### Table of surface energy and work function for films with (010) faces that contain molybdenum

For 12 films with (010) faces that contain molybdenum, the surface energy and work function were calculated with PBEsol in VASP 6.6.1. The results are listed in the table below.

```
crystal	crystal structure	film	surface energy (J/m²)	work function (eV)
W4Mo(010)	Fmmm	6.7 Å	3.585	4.943
W2Mo(010)	Fmmm	8.9 Å	3.408	4.869
WMo3(010)	Cmmm	6.7 Å	3.271	4.839
Ta2WMo2(010)	Fmmm	9.1 Å	2.938	4.778
WMo(010)	Pmm2	11.1 Å	3.345	4.716
Ta2W2Mo(010)	Fmm2	4.6 Å	3.073	4.707
W5Mo(010)	Cmmm	4.5 Å	3.360	4.651
NbWMo(010)	Fmm2	9.0 Å	3.028	4.650
TiTaMo2(010)	Imm2	8.9 Å	2.708	4.604
W3MoSi8(010)	Immm	11.7 Å	2.781	4.514
WMoSi3Ge(010)	Amm2	4.6 Å	2.283	4.419
Li2VMoO4(010)	C2/m	4.1 Å	1.624	3.094
```

Crystals with a higher surface energy tend to have a larger work function. The tendency does not hold for W5Mo(010) and Ta2WMo2(010). The surface energy of W5Mo(010), 3.360 J/m², is higher than that of Ta2WMo2(010), 2.938 J/m², but its work function, 4.651 eV, is smaller than the 4.778 eV of Ta2WMo2(010).